**Fermi velocities across crystals of space group P-4m2**

For 10 crystals of space group P-4m2, the table gives the Fermi velocities as calculated with r2SCAN in VASP 6.6.1. A relaxation with PBE provides the crystal structures used here. The mean atomic mass is fixed by the formula and needs no calculation.

```
crystal,mean Fermi velocity (×10⁵ m/s),mean atomic mass (u)
Zr2HF,3.50,50.6
ZnCuS2,3.25,48.3
TaSiC2,4.02,58.3
GePb2C,4.12,124.8
Cu2SeO,4.64,55.5
Cr2HF,1.84,31.0
CdCuS2,2.92,60.0
MoSiC2,3.81,37.0
Ti2HF,2.21,28.9
MgCuS2,2.55,38.0
```

Cu2SeO has the highest Fermi velocity in the table (4.64 ×10⁵ m/s), and Cr2HF has the lowest Fermi velocity (1.84 ×10⁵ m/s). The mean atomic mass and the Fermi velocity follow a common tendency, with a higher mean atomic mass generally going with a higher Fermi velocity.

The tendency does not hold for CdCuS2 and MoSiC2. With a mean atomic mass of 60.0 u, CdCuS2 exceeds MoSiC2 (37.0 u) in this respect, but its Fermi velocity of 2.92 ×10⁵ m/s is lower than that of MoSiC2, which is 3.81 ×10⁵ m/s. Separating the 3 crystals that contain fluorine from the rest gives mean values of Fermi velocity of 2.52 ×10⁵ m/s and 3.62 ×10⁵ m/s, respectively.